# Calculated Poisson's ratio, Young's modulus and elastic constant C33 for crystals of space group I-42d

We calculated the Poisson's ratio, Young's modulus and elastic constant C33 of 8 crystals of space group I-42d with PET-MAD-S 1.6, using UPET. The results are listed below.

```
crystal,Poisson's ratio,Young's modulus (GPa),C33 (GPa)
CdPbAs2,0.3264,51.76,66.15
In2AsP,0.3058,70.24,82.56
GaAgSe2,0.3537,46.64,60.48
CdSnAs2,0.3210,57.83,70.28
CdSnSb2,0.3045,49.68,57.17
CdGeAs2,0.2921,76.61,78.90
CdSiAs2,0.2739,86.63,83.22
NaBO2,0.2499,236.95,192.18
```

There is a tendency for the Poisson's ratio to be lower when the Young's modulus is higher. CdSnAs2 and CdSnSb2 go against this tendency. CdSnAs2 has the higher Young's modulus (57.83 GPa against 49.68 GPa), yet its Poisson's ratio is higher: 0.3210 against 0.3045. Down the group, the Poisson's ratio rises without a break: CdSiAs2 0.2739, CdGeAs2 0.2921, CdSnAs2 0.3210, CdPbAs2 0.3264.